Survey of lattice parameter a, maximum zone-centre phonon frequency without LO shift and Poisson's ratio across crystals of space group Pm-3

For 9 crystals of space group Pm-3, the lattice parameter a, maximum zone-centre phonon frequency without LO shift and Poisson's ratio were calculated with SevenNet-l3i5 using SevenNet, and the results are collected in the table below.

```
crystal	a (Å)	max. phonon at Γ, no LO shift (cm⁻¹)	Poisson's ratio
V6NiSn	4.8202	231	0.3952
V6FePd	4.7311	251	0.3700
V6NiGe	4.7234	288	0.3907
V6FePt	4.7177	254	0.3827
V6AlP	4.6972	352	0.3743
V6NiSi	4.6771	324	0.3615
Cr6FeNi	4.5130	303	0.3685
Mn6AlSi	4.4940	378	0.2710
Mn6FeNi	4.4880	355	0.3259
```

Taken as a whole, the table suggests that a higher Poisson's ratio usually accompanies a larger lattice parameter a. An exception is V6FePd compared with V6FePt: although the lattice parameter a of V6FePd is larger (4.7311 Å against 4.7177 Å), its Poisson's ratio is lower (0.3700 against 0.3827). Moving down the group within the series V6NiSi 0.3615, V6NiGe 0.3907, V6NiSn 0.3952, the Poisson's ratio goes up each time.